**Comparison of density of states near the Fermi level and substitution energy across point defects in crystals that contain nitrogen**

The table below lists the density of states near the Fermi level and substitution energy of 16 point defects in crystals that contain nitrogen, as calculated with PBE in VASP 6.6.1.

```
crystal,crystal structure,defect,DOS within 0.4 eV of the Fermi level (states/eV per atom),substitution energy (eV)
TaNb2N3,P-6m2,"Sb-doped, cell of 24 atoms",0.15,5.6
Sc3TiN4,Pm-3m,"Ga-doped, cell of 32 atoms",0.18,4.2
TiMoN2,P6_3/mmc,"In-doped, cell of 32 atoms",0.54,4.0
ZrHfN2,P4/mmm,"W-doped, cell of 32 atoms",0.31,3.7
NbN,WC type,"P-doped, −0.5% biaxial strain in the (0001) plane, cell of 54 atoms",0.13,2.9
Sr3CrN3,P6_3/m,"In-doped, cell of 28 atoms",0.20,2.8
Ti4CN3,P4/mmm,"S-doped, cell of 32 atoms",0.37,2.4
ZrTiN2,R-3m,"B-doped, cell of 32 atoms",0.37,2.3
YPd3I2N2,Cc,"Te-doped, cell of 32 atoms",0.43,0.7
ZrMoN2,P-6m2,"C-doped, cell of 36 atoms",0.54,0.6
Hf2Ti2C3N,R-3m,"Nb-doped, cell of 32 atoms",0.19,0.3
Sc6In2CN,Fm-3m,"Ga-doped, cell of 40 atoms",0.35,-0.1
HfNb3C2N2,P-6m2,"O-doped, cell of 32 atoms",0.37,-1.6
WN,WC type,"Nb-doped, cell of 36 atoms",0.52,-2.4
YSc2N3,P-3m1,"O-doped, cell of 36 atoms",0.07,-3.2
Ca2InN,Cmcm,"O-doped, cell of 32 atoms",0.24,-4.3
```

If the crystals are sorted by density of states near the Fermi level, the values of substitution energy show no recognisable trend. If the crystals that contain scandium are taken separately, 3 in number, their mean density of states near the Fermi level is found to be 0.20 states/eV per atom, compared with 0.34 states/eV per atom for the remainder.